## Crystals of space group C2: minimum direct gap, formation energy and maximum zone-centre phonon frequency without LO shift

In this experiment the minimum direct gap, formation energy and maximum zone-centre phonon frequency without LO shift of 11 crystals of space group C2 were computed with r2SCAN, and the unnamed code was used for all runs. The table collects the results.

| crystal | minimum direct gap (eV) | formation energy (eV/atom) | max. phonon at Γ, no LO shift (cm⁻¹) |
|---|---|---|---|
| Si3CO8 | 6.747 | -2.4556 | 1197.00 |
| Si2GeSnO8 | 4.152 | -2.2894 | 1100.70 |
| ScPSe2S2 | 1.272 | -0.9119 | 569.13 |
| ZnAg2SiSe2S2 | 1.379 | -0.5171 | 491.62 |
| Cd2Si2AsP3 | 1.532 | -0.2666 | 475.05 |
| ZnAu2SiSe2S2 | 1.219 | -0.3632 | 455.80 |
| Al2Au2SeS3 | 2.641 | -0.7143 | 418.19 |
| Si5Ge6Sn | 0.784 | 0.0382 | 408.75 |
| Cd2Ge2AsP3 | 0.947 | -0.1640 | 374.34 |
| Cd2Sn2AsP3 | 0.565 | -0.1839 | 336.53 |
| Ga2Cu2Te3S | 0.770 | -0.4119 | 301.02 |

In the formation energy column, the top value is found for Si5Ge6Sn and the bottom value for Si3CO8, 0.0382 eV/atom and -2.4556 eV/atom respectively. In most pairs of crystals, the one with the larger minimum direct gap has the lower formation energy.

Cd2Si2AsP3 and ScPSe2S2 go against this tendency: Cd2Si2AsP3 has the larger minimum direct gap (1.532 eV against 1.272 eV), yet its formation energy is higher, -0.2666 eV/atom against -0.9119 eV/atom. The series Cd2Si2AsP3 -0.2666 eV/atom, Cd2Ge2AsP3 -0.1640 eV/atom, Cd2Sn2AsP3 -0.1839 eV/atom shows no steady trend in formation energy as the changing element descends its group.